We look at 12 films that contain gallium. Their electron affinity, ionisation energy and minimum direct gap were calculated with vdW-DF-cx. The code was SIESTA 5.4.2. Geometry: relaxed with PBE before the calculations shown here.

```
crystal          crystal structure                     film  electron affinity (eV)  ionisation energy (eV)  minimum direct gap (eV)
ScGa3N4(10-10)                   –  11 Å, Sc at the surface                     1.7                    3.15                      1.5
Ga3AlN4(10-10)                   –  11 Å, Al at the surface                     3.8                    5.44                      1.7
GaInN2(11-20)                  R3m                   10.2 Å                     4.6                    5.24                      0.7
Ga2InAs3(11-20)               P3m1                    6.3 Å                     4.5                    5.00                      0.8
GaIn3Sb4(010)                   Cm                    4.6 Å                     3.7                    4.77                      1.4
Ga3InN4(10-10)                   –  11 Å, In at the surface                     4.3                    4.72                      0.4
AlGa2SbAs2(100)              I-4m2                    8.4 Å                     3.9                    4.73                      0.9
Al3Ga2N5(11-20)                  –   8 Å, Ga at the surface                     3.6                    5.94                      2.4
Ga2SbAs(010)                Pmc2_1                   14.6 Å                     4.2                    4.40                      0.2
GaInSb2(11-20)                P3m1                    6.8 Å                     4.2                    4.83                      1.0
GaN(10-10)                       –  11 Å, Ga at the surface                     4.2                    5.64                      1.6
Ga3AsP2(11-20)                P3m1                    7.9 Å                     3.9                    5.14                      1.6
```

There is a tendency here. A larger electron affinity mostly means a smaller minimum direct gap. The tendency does not hold for Ga3AlN4(10-10) and ScGa3N4(10-10). The electron affinity is 3.8 eV for Ga3AlN4(10-10) and 1.7 eV for ScGa3N4(10-10). The minimum direct gap is 1.7 eV for Ga3AlN4(10-10) and 1.5 eV for ScGa3N4(10-10), so larger for Ga3AlN4(10-10). The mean minimum direct gap is 1.7 eV for the 3 crystals that contain aluminium, and 1.0 eV for the others.